**Net spin moment per atom and density of states near the Fermi level for crystals that contain hafnium**

The data set covers 12 crystals that contain hafnium. Their net spin moment per atom and density of states near the Fermi level are computed values, from r2SCAN calculations run in VASP. The calculations use structures previously relaxed with a different method, PBEsol. Mean atomic masses are included for reference and are derived from the formulae, not from the calculations.

```
crystal     structure  net moment per atom (μB)  mean atomic mass (u)  DOS within 0.2 eV of the Fermi level (states/eV per atom)
Hf2FePt3         R-3m                      0.37                   166                                                        0.5
HfVSe4           Cmmm                      0.19                    91                                                        0.4
HfTiCu3          P4mm                      0.06                    83                                                        0.3
Hf2TiCrN4        Pmm2                      0.29                    64                                                        0.4
ZrHfCrN3         I4mm                      0.47                    61                                                        0.3
HfTiCr2N2          Pm                      0.35                    60                                                        0.3
KLaHfRuO6       F-43m                      0.20                    55                                                        0.2
CaHfMn4Si4       C2/m                      0.85                    55                                                        0.5
HfVO4          P4/mmm                      0.17                    49                                                        0.1
HfVO4           I-4m2                      0.17                    49                                                        0.6
HfCr3N4         Pm-3m                      1.09                    49                                                        0.2
ZrHfVO6          P3m1                      0.11                    46                                                        0.3
```

There is no discernible trend connecting net spin moment per atom with mean atomic mass in this set. The mean net spin moment per atom is 0.16 μB for the 4 crystals that contain vanadium and 0.46 μB for those that do not.